Table of Poisson's ratio, transverse speed of sound and estimated Vickers hardness for crystals of four elements

The table below lists Poisson's ratio, transverse speed of sound and estimated Vickers hardness for 10 crystals of four elements, all calculated with PET-OMAD-S in UPET 0.3.1.

```
crystal,structure,Poisson's ratio,transverse speed of sound (km/s),estimated Vickers hardness (GPa)
AlGa2InSb4,Pmm2,0.278,2.14,3.66
In6SbAs3P2,Cm,0.300,2.15,3.75
Al2In2SbAs3,Fmm2,0.288,2.38,4.18
AlGaIn4As6,Cm,0.290,2.29,4.19
GaIn3As2N2,P-4m2,0.344,2.20,4.48
AlGa3In8P12,P1,0.293,2.72,5.01
Al2Ga2InP5,Imm2,0.282,3.29,5.93
Al2Ga4As3P3,C2,0.267,3.09,6.05
Al2GaIn2N5,I-4m2,0.299,3.69,11.52
Al2GaB5N8,Pm,0.239,6.63,25.96
```

A higher transverse speed of sound goes, on the whole, with a higher estimated Vickers hardness. Al2In2SbAs3 runs against this tendency: its transverse speed of sound of 2.38 km/s is higher than that of GaIn3As2N2 (2.20 km/s), yet its estimated Vickers hardness, 4.18 GPa, is lower than the 4.48 GPa of GaIn3As2N2. Split by whether they contain nitrogen, the crystals give mean estimated Vickers hardnesses of 13.99 GPa for the 3 that do and 4.68 GPa for the others.